We calculated gap between filled and empty levels and defect formation energy for 15 point defects in crystals that contain silicon with PBE, using CP2K 2026.2, and put the results in the table below.

| crystal | crystal structure | defect | gap between filled and empty levels (eV) | defect formation energy (eV) |
|---|---|---|---|---|
| SiGeSn2O8 | Cmm2 | O vacancy (site 1 of 4), cell of 23 atoms | 1.84 | 3.4 |
| Si3Ge | R3m | Si-on-Ge antisite (site 1 of 2), cell of 32 atoms | 0.70 | 0.0 |
| Si6GeC5 | P31m | Si-on-C antisite (site 1 of 2), cell of 36 atoms | 0.94 | 3.1 |
| Si5Ge3 | R3m | O interstitial, cell of 33 atoms | 0.57 | −1.6 |
| Si2SnC3 | P3m1 | Si vacancy (site 2 of 2), cell of 23 atoms | 0.35 | 6.3 |
| Mg4SiGe | R-3m | Ge-on-Mg antisite (next to 3 Ge and 1 Si), +1.6% biaxial strain in the (0001) plane, cell of 24 atoms | 0.00 | 1.1 |
| SiGe3 | P-4m2 | Si vacancy, cell of 31 atoms | 0.00 | 2.6 |
| TiSi3O8 | C2/m | O vacancy (site 3 of 3), cell of 35 atoms | 0.72 | 5.8 |
| SiGe5N8 | R-3m | N vacancy (next to 4 Ge), cell of 27 atoms | 0.00 | 2.3 |
| Si3GeO8 | P2/m | O vacancy (site 4 of 4), cell of 47 atoms | 2.53 | 6.2 |
| Si7Ge | I-42m | Ge vacancy, cell of 31 atoms | 0.00 | 3.4 |
| Si2GeN4 | I-42d | N vacancy, cell of 27 atoms | 0.02 | 3.9 |
| Hf5SiN8 | F-43m | Si-on-N antisite (next to 4 Hf), cell of 28 atoms | 0.00 | 5.1 |
| Si7Ge8Sn | Pm | Ge vacancy (site 5 of 8), cell of 31 atoms | 0.00 | 2.3 |
| SiGe | Pmma | Ge-on-Si antisite, cell of 32 atoms | 0.27 | 0.0 |

As far as this table goes, gap between filled and empty levels and defect formation energy look unrelated.